## Calculated mean nearest-neighbour distance and band gap for crystals of space group R-3

The numbers below are calculated, not measured: mean nearest-neighbour distance and band gap for 14 crystals of space group R-3, obtained with PBE+D3(BJ) in VASP 6.6.1. Only the mean atomic mass is not a result of the calculations, since it is just the formula weight divided by the number of atoms.

```
crystal	mean atomic mass (u)	mean nearest-neighbour distance (Å)	band gap (eV)
BiSbI6	137	3.0412	2.1
YI3	117	3.0179	2.6
SbI3	126	3.0175	2.0
TiSn2Se6	84	2.6174	0.0
PtSn2Se6	101	2.5712	0.2
TiPTe3	92	2.5205	0.0
BeSbSe3	74	2.4545	0.0
TiCl3	39	2.4101	0.0
AsTe3H	92	2.3900	0.0
AgBiP2Se6	85	2.3373	1.2
TiPSe3	63	2.3291	0.0
TiPS3	35	2.1441	0.0
CsBrF6	41	2.0571	4.0
ZnSnO3	46	2.0446	1.4
```

The mean nearest-neighbour distance ranges from 2.0446 Å for ZnSnO3 up to 3.0412 Å for BiSbI6. Mean nearest-neighbour distance and mean atomic mass broadly move in the same direction in this set: a larger mean nearest-neighbour distance tends to come with a higher mean atomic mass. TiCl3 and TiPSe3 go against the trend. The mean nearest-neighbour distance is larger for TiCl3 (2.4101 Å versus 2.3291 Å), but the mean atomic mass of TiCl3 (39 u) is lower than that of TiPSe3 (63 u). A clean example is TiPS3 2.1441 Å, TiPSe3 2.3291 Å, TiPTe3 2.5205 Å: one element runs down its group and the mean nearest-neighbour distance increases steadily.